Below are calculated values of effective electron mass, effective hole mass and minimum direct gap for 8 crystals that contain tellurium. The calculations used PBEsol+D3 in GPAW. The crystal structures had been relaxed with PBE before these calculations. Calculations of this kind do not show whether all of these crystals can be made. Some exist only on paper.

```
crystal,electron mass (mₑ),hole mass (mₑ),minimum direct gap (eV)
Zn2BeTeS2 (Imm2),0.18,0.5,1.342
MgZn2TeS2 (Imm2),0.16,0.6,1.144
Zn4TeSe3 (P-43m),0.08,0.2,0.875
MgZnCdTe3 (P3m1),0.08,0.2,0.824
CaZn2TeS2 (Imm2),0.18,0.8,0.735
Zn3CdTe2Se2 (P-4m2),0.06,0.2,0.626
Zn2CdTeS2 (Imm2),0.09,0.5,0.532
Al2TeO6 (Cmmm),0.26,2.5,0.434
```

Al2TeO6 has the largest effective electron mass in the table, at 0.26 mₑ. Zn3CdTe2Se2 has the smallest, at 0.06 mₑ. Sorting by effective electron mass roughly sorts by effective hole mass in the same direction. The match is not exact. Zn2BeTeS2 has a larger effective electron mass than MgZn2TeS2, at 0.18 mₑ against 0.16 mₑ. Yet its effective hole mass is smaller, at 0.5 mₑ against 0.6 mₑ.